## Films that contain arsenic: surface energy and mean nearest-neighbour distance

UPET calculations with PET-OMat-S gave the surface energy and mean nearest-neighbour distance of the 8 films that contain arsenic set out in the table.

```
crystal            crystal structure    film  surface energy (J/m²)  mean nearest-neighbour distance (Å)
GaInSbAs(11-20)                 P3m1   6.6 Å                   0.29                                2.596
TiInAs2(11-20)                  P3m1   4.2 Å                   0.36                                2.688
In3As2P(11-20)                  P3m1   6.5 Å                   0.51                                2.618
AlIn2As3(100)                  I-4m2   8.4 Å                   0.51                                2.569
Al6SbAs4P(010)                    Cm  12.3 Å                   0.71                                2.448
CoNiSi2As2(11-20)                R3m   6.1 Å                   0.78                                2.360
GaNi2As(010)                  Pmc2_1  11.4 Å                   1.27                                2.336
Mn2As(100)                    P4/nmm   8.9 Å                   1.28                                2.460
```

Where the surface energy is higher, the mean nearest-neighbour distance is mostly smaller, though not in every case. Compare Mn2As(100) and CoNiSi2As2(11-20). Although Mn2As(100) has the higher surface energy (1.28 J/m², with 0.78 J/m² for CoNiSi2As2(11-20)), its mean nearest-neighbour distance is larger, at 2.460 Å against 2.360 Å. Mean surface energy: 0.42 J/m² for the 4 crystals that contain indium, 1.01 J/m² for all the others.